For 12 crystals that contain lithium, the volume per atom, maximum atomic spin moment and band gap on the k-point mesh were calculated with PBE+U, using VASP 6.6.1, and the results are collected in the following table. Gaps under 0.1 eV are given as zero.

<table>
<tr><th>crystal</th><th>structure</th><th>volume per atom (Å³)</th><th>max. spin moment of an atom (μB)</th><th>gap on the k-point mesh (eV)</th></tr>
<tr><td>LiMn2F5</td><td>Cmcm</td><td>14.19</td><td>4.68</td><td>3.73</td></tr>
<tr><td>Na4LiCoO4</td><td>Pmn2_1</td><td>13.43</td><td>2.91</td><td>1.85</td></tr>
<tr><td>Li2MnCrF7</td><td>Imma</td><td>12.88</td><td>4.67</td><td>2.29</td></tr>
<tr><td>LiGdMo2O8</td><td>P2/c</td><td>12.79</td><td>6.84</td><td>3.23</td></tr>
<tr><td>LiCrCu2F7</td><td>C2/c</td><td>12.47</td><td>2.96</td><td>0.00</td></tr>
<tr><td>Li2CrOF4</td><td>Cmcm</td><td>11.91</td><td>2.39</td><td>0.00</td></tr>
<tr><td>Li4VF8</td><td>P2</td><td>11.90</td><td>0.99</td><td>2.14</td></tr>
<tr><td>NaLi5Mn3F18</td><td>C2</td><td>11.55</td><td>2.97</td><td>3.15</td></tr>
<tr><td>Li2FeOF3</td><td>P4_1</td><td>10.75</td><td>4.28</td><td>3.14</td></tr>
<tr><td>Li6MnO4</td><td>P4_2/nmc</td><td>9.52</td><td>4.50</td><td>2.70</td></tr>
<tr><td>Li4FeOsO6</td><td>C2</td><td>9.29</td><td>4.22</td><td>0.65</td></tr>
<tr><td>Li3CrB2O6</td><td>P2_1/c</td><td>9.27</td><td>2.94</td><td>3.40</td></tr>
</table>

The largest volume per atom in the table is found for LiMn2F5, at 14.19 Å³, and the smallest volume per atom for Li3CrB2O6, at 9.27 Å³. When the maximum atomic spin moment is compared with the volume per atom, no consistent pattern is found for these crystals.